For 8 crystals of space group Cc, the table gives band gaps. The values come from HSE06 calculations that I run in the unnamed plane-wave code. These values use structures that I first relax with PBE. No calculation goes into the mean atomic mass. The formula fixes it. This kind of calculation leaves open whether each of these crystals can be made, and a few of them exist only on paper.

```
crystal     band gap (eV)  mean atomic mass (u)
ZrTiN2O              2.74                    37
Hf3Ge3N8             3.52                    62
Ag2GeS3              1.29                    64
Si3Ge3N8             4.60                    30
Li2GeS3              3.47                    30
Cu2GeS3              0.91                    49
Lu4NbGaO10           5.00                    64
YScAlN3              3.41                    34
```

- The band gap is largest for Lu4NbGaO10, at 5.00 eV, and smallest for Cu2GeS3, at 0.91 eV.
- Here the mean atomic mass and the band gap seem unrelated, at least in any way the table makes clear.
- The mean band gap is 1.89 eV among the crystals that contain sulfur (there are 3) and 3.85 eV among the others.
- Hf3Ge3N8 and Li2GeS3 have nearly the same band gap, 3.52 eV and 3.47 eV, but their mean atomic mass differs clearly: 62 u against 30 u.